### Results for crystals that contain silver: band gap and effective electron mass

Below are 18 crystals that contain silver. Their band gap and effective electron mass come from r2SCAN calculations run in VASP. Structural relaxation was done first, with PBEsol, and the calculations here were run on the resulting structures.

| crystal | band gap (eV) | electron mass (mₑ) |
|---|---|---|
| Ag6TeO6 (R-3) | 0.4 | 0.56 |
| Ag5S4NCl2 (Amm2) | 0.7 | 0.32 |
| CaAg2GeO4 (I-42m) | 0.8 | 0.30 |
| KNa4AgSb2 (R-3m) | 0.8 | 0.52 |
| CoAgAsCl (R3m) | 0.9 | 0.50 |
| Ag6AsPS8 (Pm) | 0.9 | 0.24 |
| AgSbSO (P3m1) | 0.9 | 0.93 |
| Cs2TiAg2Se4 (P4_2/mcm) | 1.5 | 0.92 |
| K5AgS3 (P-62m) | 1.5 | 0.35 |
| InAgW2O8 (P2) | 1.5 | 2.30 |
| LiAl4Ag3O8 (C2) | 1.7 | 0.45 |
| Al5GaAg6O12 (P-31m) | 1.9 | 0.49 |
| Ag5PS4Cl2 (Amm2) | 1.9 | 0.26 |
| AgMo2BiO8 (I-4) | 2.3 | 1.57 |
| Ag2SeC2SN2 (Pm) | 2.3 | 0.52 |
| AgBiF4 (Pmn2_1) | 2.5 | 0.61 |
| K2LuAgI6 (Fm-3m) | 2.7 | 0.27 |
| AgSbF4 (Pmn2_1) | 2.7 | 0.60 |

Sorted by band gap, the crystals show no clear pattern in their effective electron masses.